The table lists the ionisation energy and electron affinity of 15 single layers, calculated with HSE06@PBE in GPAW. We take the crystal structures from an earlier relaxation with rev-vdW-DF2.

\begin{tabular}{lrr}
\hline
crystal & ionisation energy (eV) & electron affinity (eV) \\
\hline
TlAuI4 & 6.4 & 5.082 \\
Ag2ReCl6 & 7.3 & 4.777 \\
LiAgReI6 & 6.4 & 4.594 \\
Sb2Se3 & 5.5 & 4.156 \\
SnBiSbTe4 & 5.0 & 4.100 \\
GeBi2Te4 & 5.4 & 3.993 \\
BAs & 5.1 & 3.931 \\
GeSnSe2 & 5.0 & 3.761 \\
MoTe2 & 5.0 & 3.324 \\
WMoTe4 & 4.9 & 3.287 \\
SnS & 4.9 & 2.808 \\
CdPb3O4 & 5.1 & 2.471 \\
TlI & 5.7 & 2.281 \\
MgCl2 & 9.2 & 1.780 \\
BN & 6.6 & 0.985 \\
\hline
\end{tabular}

The ionisation energy and the electron affinity show no clear relation in this table.